This table summarises the change in volume per atom, substitution energy and distance to the site's neighbours of 10 tin-doped crystals that contain germanium. Each value comes from a SevenNet-l3i5 calculation run in SevenNet 0.13.0.

\begin{tabular}{lrrrrr}
\hline
crystal & crystal structure & defect & change in volume (\%) & substitution energy (eV) & mean distance to neighbours (Å) \\
\hline
Sc2Ge2O7 & C2/m & Sn-doped, cell of 33 atoms & 1.990 & 1.0 & 1.9665 \\
Si3Ge3N8 & Pm & Sn-doped, cell of 28 atoms & 4.566 & 3.9 & 2.0048 \\
Si3Ge9N16 & P1 & Sn-doped, cell of 28 atoms & 2.670 & 1.3 & 2.0212 \\
Ag2GeS3 & Cmc2\_1 & Sn-doped, cell of 36 atoms & 1.489 & 0.0 & 2.4480 \\
NiPdGe & P4/nmm & Sn-doped, cell of 24 atoms & 2.253 & 0.4 & 2.6344 \\
Ge & P6\_3/mmc & Sn-doped, cell of 36 atoms & 1.235 & 0.1 & 2.6533 \\
PtGe & Pnma & Sn-doped, cell of 32 atoms & 1.262 & 0.1 & 2.7290 \\
MgGeP2 & I-42d & Sn-doped, cell of 32 atoms & 2.078 & 1.4 & 2.7392 \\
GeSe2 & I-42d & Sn-doped, cell of 48 atoms & -0.790 & 0.5 & 2.9322 \\
Li2GePbSe4 & I-4 & Sn-doped, cell of 32 atoms & -0.069 & 0.4 & 2.9661 \\
\hline
\end{tabular}

The distance to the site's neighbours ranges from 1.9665 Å for Sn-doped Sc2Ge2O7 to 2.9661 Å for Sn-doped Li2GePbSe4. Crystals with a larger change in volume per atom generally have a smaller distance to the site's neighbours, although the trend is not without exceptions. Compare Sn-doped Si3Ge9N16 with Sn-doped Sc2Ge2O7: the former has the larger change in volume per atom, at 2.670 % against 1.990 %, but its distance to the site's neighbours of 2.0212 Å is larger than the 1.9665 Å of Sn-doped Sc2Ge2O7. Each defect is neutral, and its energy assumes that atoms are exchanged with the pure elements.